**Tabulated density of states near the Fermi level and work function of films with (001) faces**

For 8 films with (001) faces, the density of states near the Fermi level and work function were calculated with PBEsol in Quantum ESPRESSO 7.5. The values are collected in the following table.

| crystal | crystal structure | film | DOS within 0.2 eV of the Fermi level (states/eV per atom) | work function (eV) |
|---|---|---|---|---|
| MnAu2(001) | I4/mmm | 17.2 Å | 0.44 | 5.0 |
| Ta3In(001) | – | 13 Å, In at the surface | 0.74 | 3.8 |
| PtRu2(001) | Immm | 12.2 Å | 1.37 | 4.4 |
| CuAu2(001) | C2/c | 6.8 Å | 0.27 | 5.2 |
| TiVC2(001) | – | 8 Å, Ti at the surface | 0.35 | 4.1 |
| ZrN(001) | rock salt | 15.9 Å | 0.34 | 2.3 |
| Ba3AgPt2Si3(001) | – | 10 Å, Ag at the surface | 0.47 | 3.0 |
| MnO(001) | rock salt | 17.4 Å | 0.47 | 3.1 |

Here the work function varies without clear regard to the density of states near the Fermi level. Of all entries, PtRu2(001) shows the highest density of states near the Fermi level and CuAu2(001) the lowest, with values of 1.37 states/eV per atom and 0.27 states/eV per atom.